**Results table: density and lattice parameter a of crystals with the rock-salt structure**

For 9 crystals with the rock-salt structure, the density and lattice parameter a were calculated in VASP at the optPBE-vdW level and are listed below.

| crystal | density (g/cm³) | a (Å) |
|---|---|---|
| PbTe | 7.7 | 6.600 |
| LaTe | 6.4 | 6.515 |
| BaS | 4.2 | 6.463 |
| InTe | 6.3 | 6.342 |
| PbSe | 7.8 | 6.245 |
| PbS | 7.2 | 6.031 |
| ScS | 3.6 | 5.240 |
| CdO | 7.8 | 4.789 |
| NiO | 6.6 | 4.218 |

The series PbS 7.2 g/cm³, PbSe 7.8 g/cm³, PbTe 7.7 g/cm³ replaces one element by the next one down its group. Density goes up at some steps and down at others. In this set, knowing the lattice parameter a of a crystal says little about its density. Similar lattice parameter a does not guarantee similar density: LaTe (6.515 Å, 6.4 g/cm³) and BaS (6.463 Å, 4.2 g/cm³) are a case in point.